Log entry: elastic constant C12, shear modulus, maximum zone-centre phonon frequency without LO shift and volume per atom of crystals that contain zirconium

The table below lists elastic constant C12, shear modulus, maximum zone-centre phonon frequency without LO shift and volume per atom for 12 crystals that contain zirconium, all calculated with PBEsol in the unnamed plane-wave code.

| crystal | structure | C12 (GPa) | shear modulus (GPa) | max. phonon at Γ, no LO shift (cm⁻¹) | volume per atom (Å³) |
|---|---|---|---|---|---|
| Sr2ZrPbO6 | Fm-3m | 78.0 | 68 | 797 | 14.53 |
| BaNaZr2O6 | P4/mmm | 133.9 | 70 | 745 | 14.40 |
| ZrSe | NiAs type | 92.5 | 80 | 229 | 19.27 |
| BaSrZr2O6 | Fm-3m | 79.4 | 96 | 824 | 14.36 |
| ZrTiCo2P2 | P-4m2 | 123.3 | 99 | 391 | 14.03 |
| ZrHfAl4 | F-43m | 51.9 | 99 | 490 | 17.13 |
| Ba2ZrGeO6 | P4/mmm | 91.3 | 106 | 703 | 13.32 |
| ZrVN | P4/nmm | 180.3 | 140 | 523 | 12.49 |
| ZrHfCN | P3m1 | 154.8 | 155 | 699 | 12.07 |
| ZrNb2VN4 | P3m1 | 188.7 | 180 | 673 | 10.24 |
| Zr2TaC2N | P-3m1 | 138.8 | 191 | 644 | 11.78 |
| ZrTaNb2N4 | P3m1 | 199.2 | 201 | 667 | 10.72 |

- The volume per atom of ZrSe is largest in the table at 19.27 Å³, while that of ZrNb2VN4 is smallest at 10.24 Å³.
- On the whole, crystals with a larger volume per atom have a lower shear modulus, though not every pair follows this.
- ZrSe and Sr2ZrPbO6 don't fit this. The volume per atom of ZrSe is larger (19.27 Å³ vs. 14.53 Å³), but its shear modulus of 80 GPa is higher than the 68 GPa of Sr2ZrPbO6.
- ZrHfAl4 and BaNaZr2O6 are another exception: ZrHfAl4 has the larger volume per atom (17.13 Å³ against 14.40 Å³), yet its shear modulus is higher than that of BaNaZr2O6 (99 GPa against 70 GPa).
- Among the crystals, 5 contain nitrogen. Their mean volume per atom is 11.46 Å³, against 15.29 Å³ for the remaining ones.